### Calculated maximum atomic spin moment and substitution energy of gold-doped crystals

This table covers 12 gold-doped crystals. Its columns give the maximum atomic spin moment and substitution energy, computed with PBE using GPAW.

```
crystal     crystal structure                                                                 defect  max. spin moment of an atom (μB)  substitution energy (eV)
MnPt3              Cu3Au type                                             Au-doped, cell of 32 atoms                               3.7                      1.65
In2FeS4                spinel                                             Au-doped, cell of 28 atoms                               3.3                      0.52
FePt2MoSn2                R3m                                             Au-doped, cell of 24 atoms                               3.1                      1.28
FeCo2Ge               Heusler                                             Au-doped, cell of 32 atoms                               2.9                      1.99
Co                        fcc                                             Au-doped, cell of 27 atoms                               1.8                      0.85
MgVAs2               P6_3/mmc                                             Au-doped, cell of 32 atoms                               0.9                      1.42
MgF2                   rutile    Au-doped, +1.5% biaxial strain in the (001) plane, cell of 24 atoms                               0.7                      9.10
CaCdF4                   R-3m                                             Au-doped, cell of 24 atoms                               0.6                      9.97
PbF2                     Pnma                                             Au-doped, cell of 24 atoms                               0.6                      5.07
MgZn2O3                  P3m1  Au-doped, +0.75% biaxial strain in the (0001) plane, cell of 24 atoms                               0.4                      6.98
MgZnO2                  P-4m2      Au-doped, +2% biaxial strain in the (001) plane, cell of 32 atoms                               0.3                      6.88
Mg2SnS4                  Pnma                                             Au-doped, cell of 28 atoms                               0.3                      3.94
```

Now compare the maximum atomic spin moment with the substitution energy. Crystals whose maximum atomic spin moment is larger mostly have a lower substitution energy. This is a tendency, not a strict rule. Au-doped MgF2 and Au-doped Mg2SnS4 break the pattern. The maximum atomic spin moment of Au-doped MgF2 is larger: 0.7 μB against 0.3 μB. But its substitution energy is higher: 9.10 eV against 3.94 eV. Likewise for Au-doped MnPt3 compared with Au-doped Co. The larger maximum atomic spin moment belongs to Au-doped MnPt3, with 3.7 μB against 1.8 μB. Its substitution energy should then follow the tendency. Instead it is higher, with 1.65 eV against 0.85 eV for Au-doped Co.